Here are 16 point defects in crystals that contain silicon, each with its substitution energy and maximum gap near the Fermi level. None of these numbers is measured. They come from PBEsol calculations that I ran in VASP.

\begin{tabular}{lrrrr}
\hline
crystal & crystal structure & defect & substitution energy (eV) & max. gap near the Fermi level (eV) \\
\hline
Si5Ge & Pmma & P-doped, cell of 48 atoms & 0.2 & 0.4 \\
Si5Ge3 & Pm & P-doped, cell of 32 atoms & 0.3 & 0.4 \\
Si3Ge2 & Imm2 & P-doped, cell of 30 atoms & 0.4 & 0.3 \\
SiGe2SnO8 & C2/m & Ga-doped, cell of 48 atoms & 0.6 & 2.0 \\
CdSiP2 & I-42d & Zn-doped, cell of 32 atoms & 1.8 & 1.3 \\
TiSiC2 & P3m1 & As-doped, cell of 48 atoms & 2.0 & 1.0 \\
ScInSi2O7 & C2 & Pb-doped, cell of 44 atoms & 2.2 & 2.4 \\
ZnAg2SiS4 & Pc & Sb-doped, cell of 32 atoms & 2.4 & 0.9 \\
CdCu2SiS4 & Pmn2\_1 & Sb-doped, cell of 32 atoms & 2.5 & 0.7 \\
Si3Ge3N8 & Pm & Ce-doped, cell of 28 atoms & 2.6 & 1.5 \\
Y2Si2O7 & P2\_1/m & Al-doped, cell of 44 atoms & 2.9 & 5.2 \\
Hg6Si2O7 & C2/m & Ge-doped, cell of 30 atoms & 3.4 & 1.4 \\
TiSiO4 & Cmmm & N-doped, cell of 24 atoms & 4.8 & 0.6 \\
ZrSi3O8 & C2 & N-doped, cell of 24 atoms & 5.2 & 3.7 \\
Ca2SiO4 & I4/mmm & S-doped, cell of 35 atoms & 6.2 & 3.7 \\
Al2SiO5 & P-1 & Cd-doped, cell of 32 atoms & 7.7 & 4.5 \\
\hline
\end{tabular}

The substitution energies range from 0.2 eV for P-doped Si5Ge up to 7.7 eV for Cd-doped Al2SiO5. Crystals with a higher substitution energy mostly turn out to have a larger maximum gap near the Fermi level as well.

The rule does not hold for N-doped TiSiO4 compared with Ga-doped SiGe2SnO8. Its substitution energy is higher (4.8 eV versus 0.6 eV), but its maximum gap near the Fermi level is smaller (0.6 eV versus 2.0 eV). If I separate the 5 crystals that contain germanium from the others, their mean substitution energy comes to 0.8 eV, compared with 3.7 eV.

All defects here are neutral, and I give their energies for atoms exchanged with the pure elements.